This table collects calculated minimum direct gap, ionisation energy and electron affinity for 16 films with (11-20) faces, obtained with PBE0@PBE in GPAW 26.7.0. Before these calculations, all structures had been relaxed with r2SCAN.

| crystal | crystal structure | film | minimum direct gap (eV) | ionisation energy (eV) | electron affinity (eV) |
|---|---|---|---|---|---|
| Cs2O(11-20) | R-3m | 12.4 Å | 2.84 | 3.6 | 0.9 |
| K4HgP2(11-20) | R-3m | 5.6 Å | 1.78 | 2.9 | 1.2 |
| KInS2(11-20) | R-3m | 5.9 Å | 3.46 | 5.7 | 2.2 |
| MgBeSe2(11-20) | P3m1 | 5.8 Å | 4.59 | 6.9 | 2.4 |
| MgTe(11-20) | wurtzite | 11.4 Å | 4.11 | 6.7 | 2.6 |
| KBiS2(11-20) | R-3m | 10.2 Å | 2.49 | 5.1 | 2.6 |
| Zn2CdSe3(11-20) | P3m1 | 4.1 Å | 3.86 | 6.9 | 3.0 |
| GaInP2(11-20) | R3m | 4.0 Å | 3.49 | 6.3 | 3.0 |
| CaGaGeH(11-20) | P3m1 | 10.4 Å | 1.77 | 4.6 | 3.1 |
| GaAs(11-20) | wurtzite | 4.1 Å | 3.21 | 6.3 | 3.1 |
| CdTe(11-20) | wurtzite | 6.9 Å | 3.18 | 6.3 | 3.1 |
| Al2InBP4(11-20) | P3m1 | 3.8 Å | 2.69 | 5.9 | 3.2 |
| ZnCdTe2(11-20) | P3m1 | 13.3 Å | 2.86 | 6.1 | 3.2 |
| In2AsP(11-20) | P3m1 | 6.3 Å | 2.55 | 6.1 | 3.6 |
| InAlSb2(11-20) | P3m1 | 6.7 Å | 2.19 | 5.6 | 3.9 |
| Al2InP3(11-20) | P3m1 | 6.0 Å | 2.05 | 6.4 | 4.3 |

The minimum direct gap ranges from 1.77 eV for CaGaGeH(11-20) to 4.59 eV for MgBeSe2(11-20). Where the minimum direct gap is larger, the ionisation energy is usually higher too. Compare KInS2(11-20) and Al2InP3(11-20): the minimum direct gap is 3.46 eV for KInS2(11-20) and 2.05 eV for Al2InP3(11-20), yet the ionisation energy of KInS2(11-20), 5.7 eV, is lower than that of Al2InP3(11-20), 6.4 eV. Almost the same minimum direct gap (2.84 eV for Cs2O(11-20), 2.86 eV for ZnCdTe2(11-20)) goes with a clearly different ionisation energy (3.6 eV against 6.1 eV). The mean minimum direct gap is 2.31 eV among the 3 crystals that contain aluminium and 3.09 eV among the others.